### A look at the transverse speed of sound, longitudinal speed of sound and minimum direct gap of crystals that contain sulfur

For this comparison I took 11 crystals that contain sulfur and calculated their transverse speed of sound, longitudinal speed of sound and minimum direct gap with PBEsol, using GPAW 26.7.0. The mean atomic mass is not a result of the calculations. I read it off the formula.

| crystal | structure | transverse speed of sound (km/s) | mean atomic mass (u) | longitudinal speed of sound (km/s) | minimum direct gap (eV) |
|---|---|---|---|---|---|
| CdPb2Te2S | P-3m1 | 1.640 | 135.7 | 3.22 | 0.6 |
| AgAuS | Cmcm | 1.171 | 112.3 | 2.47 | 0.4 |
| BaAg2S2 | P-3m1 | 1.747 | 83.4 | 3.79 | 0.8 |
| GeSnSeS | Pmc2_1 | 2.122 | 75.6 | 3.62 | 0.8 |
| Zn4TeSe2S | Pm | 2.296 | 72.4 | 4.36 | 0.7 |
| MgCdHgS3 | P3m1 | 1.841 | 72.2 | 4.07 | 0.7 |
| CsTlP2S6 | Imm2 | 1.145 | 59.2 | 2.13 | 1.6 |
| NbCu3S4 | P-43m | 2.554 | 51.5 | 4.40 | 2.1 |
| K6SeS2 | I4/mmm | 2.169 | 42.0 | 3.98 | 2.3 |
| LiGaS2 | R-3m | 3.510 | 35.2 | 5.86 | 1.5 |
| Ca2MgS3 | P-3m1 | 3.978 | 33.4 | 6.78 | 3.2 |

- The transverse speed of sound and the longitudinal speed of sound largely move in step: the higher the one, the higher the other, as a rule.
- The rule does not hold for GeSnSeS compared with BaAg2S2. Its transverse speed of sound is higher (2.122 km/s versus 1.747 km/s), but its longitudinal speed of sound is lower (3.62 km/s versus 3.79 km/s).
- Ca2MgS3 has the highest transverse speed of sound here (3.978 km/s), while CsTlP2S6 sits at the other end with 1.145 km/s.